Calculations with SevenNet at the SevenNet-0 level have now been completed for 10 crystals of space group I4/mmm, and the table gives their maximum zone-centre phonon frequency without LO shift, mean nearest-neighbour distance and minimum optical phonon frequency. The column of mean atomic masses follows from each formula and needs no calculation.

```
crystal   max. phonon at Γ, no LO shift (cm⁻¹)  mean nearest-neighbour distance (Å)  mean atomic mass (u)  min. optical phonon at Γ (cm⁻¹)
Hf2GeO6                                 653.67                                2.160                 58.40                          -196.92
Zr2Pb3S7                                360.76                                2.631                 85.71                           -86.73
NiAuSn                                  176.82                                2.688                124.79                            38.81
AlAu2                                   168.33                                2.760                140.31                            46.89
Cu4Ag5                                  183.64                                2.644                 88.17                            51.76
Co2PtSi6                                386.32                                2.341                 53.50                            54.65
Hf2Nb2C3                                663.89                                2.237                 82.69                           105.25
CoNi2Pd                                 249.12                                2.575                 70.68                           141.26
FeNi2                                   289.41                                2.443                 57.74                           149.27
Al2Ru                                   343.22                                2.600                 51.68                           152.91
```

Crystals with a higher maximum zone-centre phonon frequency without LO shift mostly have a smaller mean nearest-neighbour distance, though not in every case. For Zr2Pb3S7 and CoNi2Pd, things go the other way: Zr2Pb3S7 leads in maximum zone-centre phonon frequency without LO shift with 360.76 cm⁻¹ against 249.12 cm⁻¹, but its mean nearest-neighbour distance is larger, at 2.631 Å compared with 2.575 Å.

Negative values in the phonon frequency table are imaginary frequencies written with a minus sign. A structure with such a frequency is not stable in this form.